# Comparing crystals that contain antimony by estimated Vickers hardness and Poisson's ratio

Here we look at 7 crystals that contain antimony. For each one, the table gives the estimated Vickers hardness and Poisson's ratio as calculated with AM05 using SIESTA 5.4.2.

| crystal | structure | estimated Vickers hardness (GPa) | Poisson's ratio |
|---|---|---|---|
| AlSb | wurtzite | 4.4 | 0.27 |
| Ga2InSb3 | Imm2 | 4.2 | 0.25 |
| GaSb | wurtzite | 4.7 | 0.24 |
| InSb | zinc blende | 3.2 | 0.28 |
| Al2SbP | P-4m2 | 5.5 | 0.26 |
| GaAlSb2 | R3m | 4.7 | 0.25 |
| BSb | wurtzite | 13.1 | 0.16 |

A quick scan shows that the estimated Vickers hardness ranges from 3.2 GPa for InSb up to 13.1 GPa for BSb. As a general pattern, the Poisson's ratio tends to be lower where the estimated Vickers hardness is higher. Some crystals may not follow it.

Not every pair follows it. Compare Al2SbP and Ga2InSb3: the estimated Vickers hardness of Al2SbP is 5.5 GPa, that of Ga2InSb3 is 4.2 GPa, but for the Poisson's ratio we find 0.26 for Al2SbP and 0.25 for Ga2InSb3, so the Poisson's ratio of Al2SbP is higher. Here is a series in which only one element moves down its group: BSb 13.1 GPa, AlSb 4.4 GPa, GaSb 4.7 GPa. The estimated Vickers hardness neither rises nor falls all the way through.